Worked example: change in volume per atom and distance to the site's neighbours for gallium-doped crystals that contain gold

The table lists 7 gallium-doped crystals that contain gold together with their change in volume per atom and distance to the site's neighbours. All values were calculated with PBE in VASP 6.6.1.

| crystal | crystal structure | defect | change in volume (%) | mean distance to neighbours (Å) |
|---|---|---|---|---|
| Mg3Au | P6_3/mmc | Ga-doped, cell of 32 atoms | 0.312 | 2.976 |
| LuInAu2 | Heusler | Ga-doped, cell of 32 atoms | -0.791 | 2.926 |
| AuPd | P4/nmm | Ga-doped, cell of 32 atoms | -0.078 | 2.825 |
| Au2Bi | cubic Laves | Ga-doped, cell of 24 atoms | -0.943 | 3.355 |
| CuAuSnBi | P3m1 | Ga-doped, cell of 36 atoms | -0.763 | 2.782 |
| NaAu2 | cubic Laves | Ga-doped, cell of 24 atoms | -0.798 | 2.680 |
| AuPdSn2 | P-3m1 | Ga-doped, cell of 36 atoms | 1.099 | 2.849 |

Of all the crystals, Ga-doped Au2Bi has the largest distance to the site's neighbours, with 3.355 Å. At the other end stands Ga-doped NaAu2, with 2.680 Å. Sorting by the distance to the site's neighbours does not put the change in volume per atom in any clear order. The two quantities appear unrelated here. The distance to the site's neighbours hardly separates Ga-doped AuPd from Ga-doped AuPdSn2: 2.825 Å against 2.849 Å. The change in volume per atom separates them clearly: -0.078 % against 1.099 %.